For 16 crystals of three elements, the maximum atomic spin moments were calculated with PBE using GPAW 26.7.0 and are given below. The structures used here had been relaxed with PBEsol in a previous step. The mean atomic mass is not a calculated result but follows directly from the formula.

```
crystal            max. spin moment of an atom (μB)  mean atomic mass (u)
MnFePt6 (P4/mmm)                               3.63                160.16
MnFeRh2 (Heusler)                              3.48                 79.15
FeCoPd2 (Heusler)                              3.02                 81.90
Li2FeO3 (Cmc2_1)                               2.71                 19.62
CrCuS2 (R3m)                                   2.66                 44.92
Li2FeSe3 (Cmc2_1)                              2.44                 51.11
Fe6CuSn4 (R-3m)                                2.11                 79.41
Co3Ni3Cu2 (P4mm)                               1.71                 60.00
CdCoO3 (P4/mmm)                                1.64                 43.87
MoTeO4 (Cmmm)                                  1.63                 47.92
NbV3O8 (Cmmm)                                  1.29                 31.14
Y3FeCu (P6_3/m)                                0.75                 77.22
WMoO5 (C2/m)                                   0.61                 51.40
AlFe2W (Heusler)                               0.52                 80.63
Ce2BiO2 (I4/mmm)                               0.51                104.24
Ti2VFe3 (P-3m1)                                0.35                 52.37
```

A plot of the maximum atomic spin moment against the mean atomic mass would show no clear trend for this set. With nearly equal mean atomic mass, 79.41 u for Fe6CuSn4 and 80.63 u for AlFe2W, the two crystals still differ clearly in maximum atomic spin moment, 2.11 μB compared with 0.52 μB.